Density and mean nearest-neighbour distance of crystals of space group Pc

Calculated values of the density and mean nearest-neighbour distance for 14 crystals of space group Pc are summarized below. The calculations used SevenNet-0 as implemented in SevenNet 0.13.0. The mean atomic mass needs no calculation, since it follows from the chemical formula alone.

```json
[
  {"crystal": "TaNbP2", "mean atomic mass (u)": 83.95, "density (g/cm³)": 8.69, "mean nearest-neighbour distance (Å)": 2.524},
  {"crystal": "Os2P2NCl", "mean atomic mass (u)": 81.98, "density (g/cm³)": 9.79, "mean nearest-neighbour distance (Å)": 2.062},
  {"crystal": "ZrVSe4", "mean atomic mass (u)": 76.34, "density (g/cm³)": 5.80, "mean nearest-neighbour distance (Å)": 2.588},
  {"crystal": "HfWO4", "mean atomic mass (u)": 71.05, "density (g/cm³)": 10.02, "mean nearest-neighbour distance (Å)": 2.083},
  {"crystal": "LuTaO4", "mean atomic mass (u)": 69.99, "density (g/cm³)": 9.43, "mean nearest-neighbour distance (Å)": 1.969},
  {"crystal": "HfGeO4", "mean atomic mass (u)": 52.52, "density (g/cm³)": 8.13, "mean nearest-neighbour distance (Å)": 1.885},
  {"crystal": "Cd2SiGeN4", "mean atomic mass (u)": 47.70, "density (g/cm³)": 6.16, "mean nearest-neighbour distance (Å)": 1.920},
  {"crystal": "AlGaCu2O4", "mean atomic mass (u)": 35.97, "density (g/cm³)": 5.02, "mean nearest-neighbour distance (Å)": 1.852},
  {"crystal": "ZrTiO4", "mean atomic mass (u)": 33.85, "density (g/cm³)": 4.96, "mean nearest-neighbour distance (Å)": 1.927},
  {"crystal": "Li2Ga2S3O", "mean atomic mass (u)": 33.19, "density (g/cm³)": 3.07, "mean nearest-neighbour distance (Å)": 2.078},
  {"crystal": "SiGeO4", "mean atomic mass (u)": 27.45, "density (g/cm³)": 2.85, "mean nearest-neighbour distance (Å)": 1.671},
  {"crystal": "TiVO4", "mean atomic mass (u)": 27.13, "density (g/cm³)": 4.26, "mean nearest-neighbour distance (Å)": 1.911},
  {"crystal": "Mg2SiGeN4", "mean atomic mass (u)": 25.67, "density (g/cm³)": 3.73, "mean nearest-neighbour distance (Å)": 1.870},
  {"crystal": "Li2AlGaO4", "mean atomic mass (u)": 21.82, "density (g/cm³)": 3.35, "mean nearest-neighbour distance (Å)": 1.858}
]
```

Among these crystals, ZrVSe4 has the largest mean nearest-neighbour distance, 2.588 Å, and SiGeO4 the smallest, 1.671 Å. A higher mean atomic mass is mostly accompanied by a larger mean nearest-neighbour distance in this set, though not in every case. HfGeO4 runs against this trend. Its mean atomic mass is higher than that of Li2Ga2S3O (52.52 u against 33.19 u), yet its mean nearest-neighbour distance is smaller (1.885 Å against 2.078 Å). These results do not indicate whether the crystals can all be made. Some of them have so far existed only on paper.